# Table of longitudinal speed of sound, volume per atom, Debye temperature and Poisson's ratio for crystals that contain silicon

The longitudinal speed of sound, volume per atom, Debye temperature and Poisson's ratio given here for 18 crystals that contain silicon come from SevenNet-0 calculations in SevenNet.

\begin{tabular}{lrrrrr}
\hline
crystal & structure & longitudinal speed of sound (km/s) & volume per atom (Å³) & elastic Debye temperature (K) & Poisson's ratio \\
\hline
MgSiO3 & R-3 & 9.5 & 9.1 & 867 & 0.25 \\
TiSiC2 & R3m & 8.9 & 11.7 & 647 & 0.34 \\
Mg2SiGeO6 & R3 & 8.4 & 9.6 & 733 & 0.27 \\
Zr2SiGeO8 & I-4m2 & 7.9 & 11.8 & 601 & 0.32 \\
Li2Al2Si3GeO12 & P1 & 7.8 & 10.3 & 671 & 0.27 \\
Si7Ge & P-4m2 & 7.4 & 20.8 & 492 & 0.28 \\
Cd2SiGeN4 & Pc & 6.3 & 12.9 & 475 & 0.31 \\
W3Mo2Si10 & C2/m & 6.0 & 13.7 & 377 & 0.37 \\
Ti3Co3SiGe2 & P-6 & 5.9 & 13.6 & 380 & 0.37 \\
ZrHfTiNbSi4 & Pm & 5.9 & 16.4 & 396 & 0.32 \\
ZrNiSi2 & Pmn2\_1 & 5.9 & 14.4 & 378 & 0.36 \\
CoNi3Si2 & Pmc2\_1 & 5.8 & 10.9 & 395 & 0.37 \\
AlNi12Si2Ge & I4/mmm & 5.6 & 11.0 & 384 & 0.37 \\
Ti2Pd2SiGe & Pmn2\_1 & 5.1 & 15.4 & 284 & 0.40 \\
CoSiGe & half-Heusler & 5.0 & 13.8 & 234 & 0.44 \\
LaNi2SiGe & I4mm & 4.8 & 16.9 & 296 & 0.36 \\
CdSiAs2 & I-42d & 4.1 & 25.0 & 218 & 0.36 \\
La2SiGe & Amm2 & 3.9 & 26.4 & 212 & 0.34 \\
\hline
\end{tabular}

Debye temperature and volume per atom tend to run opposite ways: a higher Debye temperature mostly means a smaller volume per atom. The tendency fails for Si7Ge compared with W3Mo2Si10: Debye temperature 492 K against 377 K, yet volume per atom 20.8 Å³ against 13.7 Å³, so its volume per atom is larger despite its higher Debye temperature. La2SiGe has the largest volume per atom in the table (26.4 Å³), MgSiO3 the smallest volume per atom (9.1 Å³).

Such calculations leave open whether all of these crystals can be made, and some have never existed beyond paper.